Calculations with r2SCAN+D3(BJ) in VASP 6.6.1 gave the minimum direct gaps of 12 crystals that contain strontium, which are listed here. The geometries used here had been relaxed with PBEsol. Unlike the other columns, the mean atomic mass follows directly from the formula.

```
crystal,structure,mean atomic mass (u),minimum direct gap (eV)
BaSrP4O12,P2/m,30,5.91
SrCaO2,P-6m2,40,3.88
SrCaO2,Pnma,40,3.72
SrCaCd4Sb4,P-3m1,106,0.54
SrCaO2,P4/mmm,40,3.82
SrCaSn2O6,Fm-3m,46,2.42
SrCl2,Pnnm,53,6.06
SrSnNCl,R3m,64,1.93
SrCaSn2O6,Amm2,46,3.12
Sr2CaF6,Immm,37,7.81
Sr2PH,P3m1,52,1.82
SrCaSn2O6,P4/mmm,46,3.36
```

In most cases, a larger minimum direct gap goes with a lower mean atomic mass. The tendency does not hold for SrCl2 and SrCaO2 (Pnma). The minimum direct gap of SrCl2 is larger, 6.06 eV against 3.72 eV, but its mean atomic mass, 53 u, is higher than that of SrCaO2 (Pnma), 40 u. Sr2CaF6 shows the largest minimum direct gap, 7.81 eV, while SrCaCd4Sb4 shows the smallest minimum direct gap, 0.54 eV.